Calculated values of net spin moment per atom, degree of spin polarisation near the Fermi level and density of states near the Fermi level are given for 9 crystals that contain nickel. All calculations were carried out in VASP at the SCAN level. These calculations were performed on structures that had already been relaxed at the PBEsol level.

| crystal | net moment per atom (μB) | degree of spin polarisation (%) | DOS within 0.2 eV of the Fermi level (states/eV per atom) |
|---|---|---|---|
| SmNiO3 (cubic perovskite) | 1.200 | 99.9 | 1.3 |
| Co2Ni (I4/mcm) | 1.521 | 72.7 | 1.0 |
| Ni3Pd (Fm-3m) | 0.599 | 69.8 | 0.9 |
| MnCo2Ni5 (Cmmm) | 1.312 | 62.0 | 0.8 |
| Ni3Ag4 (I4/mmm) | 0.213 | 49.6 | 0.6 |
| FeNiPt2 (P2/m) | 1.154 | 46.7 | 0.6 |
| MnNiP (P-62m) | 0.940 | 11.3 | 0.6 |
| Fe2NiPt (Pmmm) | 1.745 | 49.8 | 0.6 |
| Mn2Ni5Pt (Pmmm) | 1.355 | 3.9 | 0.5 |

Of all entries, Fe2NiPt has the largest net spin moment per atom, at 1.745 μB, and Ni3Ag4 the smallest, at 0.213 μB. The net spin moment per atom and the degree of spin polarisation near the Fermi level appear to be unrelated for the crystals listed here. Of the crystals listed, 3 contain platinum. Their mean net spin moment per atom is 1.418 μB, against 0.964 μB for the remaining entries.